## Crystals of space group P6_3/mmc that contain silver and their mean nearest-neighbour distance, maximum zone-centre phonon frequency without LO shift and minimum optical phonon frequency

The following table gives mean nearest-neighbour distance, maximum zone-centre phonon frequency without LO shift and minimum optical phonon frequency for 11 crystals of space group P6_3/mmc that contain silver. Each value is a calculated one. The method is MACE-MPA-0, and the program is MACE 0.3.16.

| crystal | mean nearest-neighbour distance (Å) | max. phonon at Γ, no LO shift (cm⁻¹) | min. optical phonon at Γ (cm⁻¹) |
|---|---|---|---|
| MgAgBO3 | 1.7143 | 1143.5 | -147.19 |
| GaAgO2 | 2.0514 | 630.3 | 47.97 |
| LiAgO | 2.1431 | 610.6 | 48.92 |
| InAgO2 | 2.1516 | 552.0 | 32.86 |
| AgSi3 | 2.6610 | 199.6 | -58.68 |
| LiAgGe | 2.7112 | 322.1 | 35.08 |
| CuAg2Sn3 | 2.7489 | 167.1 | 31.04 |
| CaAgAs | 2.8148 | 201.2 | -46.10 |
| MgAg2Pb | 2.8301 | 201.3 | -102.72 |
| TiAg3 | 2.8863 | 187.9 | 61.51 |
| Na2AgSn | 3.0525 | 164.1 | 34.50 |

The maximum zone-centre phonon frequency without LO shift tends to fall as the mean nearest-neighbour distance rises. When the mean nearest-neighbour distance is larger, the maximum zone-centre phonon frequency without LO shift is mostly lower. An exception is MgAg2Pb. Its mean nearest-neighbour distance of 2.8301 Å is larger than the 2.6610 Å of AgSi3. Its maximum zone-centre phonon frequency without LO shift of 201.3 cm⁻¹ is higher than the 199.6 cm⁻¹ of AgSi3. The smallest mean nearest-neighbour distance belongs to MgAgBO3 (1.7143 Å). The largest belongs to Na2AgSn (3.0525 Å). In the table, a negative frequency stands for an imaginary one. An imaginary frequency means the structure is not stable in this form.